For this exercise we calculated the elastic constant C11, density and Debye temperature of 13 crystals that contain strontium with PET-MAD-S 1.6+D3(BJ), using UPET 0.3.1, and collected the results in the table. No calculation is behind the mean atomic mass. The formula of each crystal determines it.

| crystal | C11 (GPa) | density (g/cm³) | mean atomic mass (u) | elastic Debye temperature (K) |
|---|---|---|---|---|
| SrTe (rock salt) | 87.7 | 4.9 | 107.61 | 216.1 |
| SrSe (rock salt) | 109.4 | 4.6 | 83.30 | 277.9 |
| SrLi2HfGe2 (P-62m) | 104.0 | 5.9 | 70.88 | 336.3 |
| SrSiAs2 (I-42d) | 124.1 | 4.4 | 66.39 | 250.3 |
| SrHfO3 (cubic perovskite) | 371.5 | 7.5 | 62.82 | 520.8 |
| SrCa2SbN (P4/mmm) | 132.0 | 4.2 | 60.71 | 385.5 |
| SrS (rock salt) | 125.9 | 3.7 | 59.84 | 344.8 |
| SrO (rock salt) | 187.2 | 5.1 | 51.81 | 445.9 |
| SrCa2AsN (P4/mmm) | 147.1 | 3.8 | 51.34 | 419.6 |
| BaSrCa2N2Cl2 (R3m) | 102.7 | 3.9 | 50.50 | 362.6 |
| SrZrO3 (cubic perovskite) | 341.7 | 5.3 | 45.37 | 579.5 |
| SrTiO3 (cubic perovskite) | 341.7 | 5.2 | 36.70 | 693.3 |
| SrV2O6 (Fm-3m) | 425.9 | 4.6 | 31.72 | 791.1 |

Crystals with a higher Debye temperature mostly have a higher elastic constant C11 as well, although this is a tendency rather than a strict rule. The tendency does not hold for BaSrCa2N2Cl2 and SrSiAs2. The Debye temperature of BaSrCa2N2Cl2 is higher, 362.6 K against 250.3 K, but its elastic constant C11, 102.7 GPa, is lower than that of SrSiAs2, 124.1 GPa. No crystal in the table exceeds SrV2O6 in Debye temperature (791.1 K), and none falls below SrTe (216.1 K). In the series SrTiO3 693.3 K, SrZrO3 579.5 K, SrHfO3 520.8 K, one element moves down its group of the periodic table, and the Debye temperature falls at each step. Among the crystals that contain oxygen, 5 in number, the Debye temperature averages 606.1 K. The other crystals average 324.1 K.